Calculated effective electron mass, maximum zone-centre phonon frequency without LO shift, volume per atom and effective hole mass of crystals that contain selenium

The table below lists the effective electron mass, maximum zone-centre phonon frequency without LO shift, volume per atom and effective hole mass of 8 crystals that contain selenium, which I calculated with r2SCAN in the unnamed code.

\begin{tabular}{lrrrrr}
\hline
crystal & structure & electron mass (mₑ) & max. phonon at Γ, no LO shift (cm⁻¹) & volume per atom (Å³) & hole mass (mₑ) \\
\hline
InCu2BSe4 & I-4 & 0.114 & 518.15 & 20.59 & 0.315 \\
Ga2Cu2Se3S & C2 & 0.101 & 327.48 & 20.96 & 0.281 \\
Li3PSe2S2 & Fmm2 & 0.618 & 543.57 & 21.06 & 1.321 \\
LiGaSeS & I2\_12\_12\_1 & 0.320 & 360.80 & 21.58 & 0.576 \\
MgPb2SeS2 & P-3m1 & 0.285 & 254.41 & 24.47 & 0.256 \\
Sr6SeCN2 & P4/mmm & 0.101 & 470.51 & 25.25 & 0.234 \\
WMoSe6 & P4/n & 0.917 & 386.02 & 29.86 & 2.289 \\
Tl3AsSe3 & R3m & 0.347 & 242.71 & 30.14 & 0.447 \\
\hline
\end{tabular}

There is a general tendency for the effective electron mass to be larger when the effective hole mass is larger. The tendency does not hold for InCu2BSe4 and MgPb2SeS2. The effective hole mass of InCu2BSe4 is larger (0.315 mₑ, against 0.256 mₑ for MgPb2SeS2). Its effective electron mass is smaller (0.114 mₑ, against 0.285 mₑ).

Whether all of these crystals can be prepared is not something these calculations show. Several exist only as hypothetical structures.